Listed here are mean nearest-neighbour distance, density and band gap for 9 crystals that contain calcium. The values were obtained from calculations with PBEsol in Quantum ESPRESSO 7.5. Unlike the other columns, the mean atomic mass follows from the formula alone.

| crystal | structure | mean atomic mass (u) | mean nearest-neighbour distance (Å) | density (g/cm³) | band gap (eV) |
|---|---|---|---|---|---|
| CaZnW2O8 | P2 | 50.09 | 1.893 | 6.97 | 3.2 |
| CaPbF4 | P2_1/m | 53.88 | 2.328 | 6.34 | 4.8 |
| Ca2TiTaO6 | Fm-3m | 40.50 | 2.112 | 5.59 | 0.0 |
| Ca3AuN | Pm-3m | 66.24 | 2.579 | 5.09 | 0.0 |
| Na2CaSnO4 | C2/m | 33.60 | 2.197 | 4.37 | 2.1 |
| Sr2CaS3 | P-3m1 | 51.92 | 2.912 | 3.43 | 2.2 |
| Ca4Sb2Se | P-6m2 | 68.97 | 2.954 | 3.39 | 1.1 |
| Ca2AsBr | P3m1 | 58.75 | 2.876 | 3.18 | 1.8 |
| NaCaF3 | cubic perovskite | 24.01 | 2.367 | 2.39 | 5.1 |

The mean nearest-neighbour distance is largest for Ca4Sb2Se and smallest for CaZnW2O8, with values of 2.954 Å and 1.893 Å respectively. Where the mean nearest-neighbour distance is larger, the density is usually lower. Not all crystals follow this pattern. For Sr2CaS3, the mean nearest-neighbour distance is 2.912 Å and thus larger than the 2.367 Å of NaCaF3, while the density of Sr2CaS3 (3.43 g/cm³) is higher than that of NaCaF3 (2.39 g/cm³). For CaPbF4 and NaCaF3, the values of mean nearest-neighbour distance lie close together (2.328 Å, 2.367 Å), whereas those of density do not (6.34 g/cm³, 2.39 g/cm³).

The band gaps from PBEsol are usually smaller than the measured values.